**Calculated Debye temperature, mean nearest-neighbour distance and Poisson's ratio of crystals of space group C2 that contain nitrogen**

This table contains the Debye temperature, mean nearest-neighbour distance and Poisson's ratio of 7 crystals of space group C2 that contain nitrogen. All values were obtained from calculations with PET-MAD-S 1.6 in UPET. Calculations of this kind do not establish whether all of these crystals can be synthesised, and some of them exist only on paper.

```
crystal    elastic Debye temperature (K)  mean nearest-neighbour distance (Å)  Poisson's ratio
TaNb2CN2                             650                               2.2378             0.20
Nb2WCN2                              644                               2.2098             0.21
Ta2Nb2PN3                            580                               2.2796             0.23
Ti2VCN2                              836                               2.0762             0.25
Ge3Sn3N8                             470                               1.8855             0.29
Ga4N3F3                              515                               1.9372             0.30
Hf3Ge3N8                             380                               1.8845             0.33
```

In most cases, a larger mean nearest-neighbour distance is accompanied by a lower Poisson's ratio. Ta2Nb2PN3 departs from this tendency: its mean nearest-neighbour distance is larger than that of TaNb2CN2 (2.2796 Å against 2.2378 Å), yet its Poisson's ratio is higher (0.23 against 0.20). Among these crystals, the mean nearest-neighbour distance is largest for Ta2Nb2PN3 (2.2796 Å) and smallest for Hf3Ge3N8 (1.8845 Å).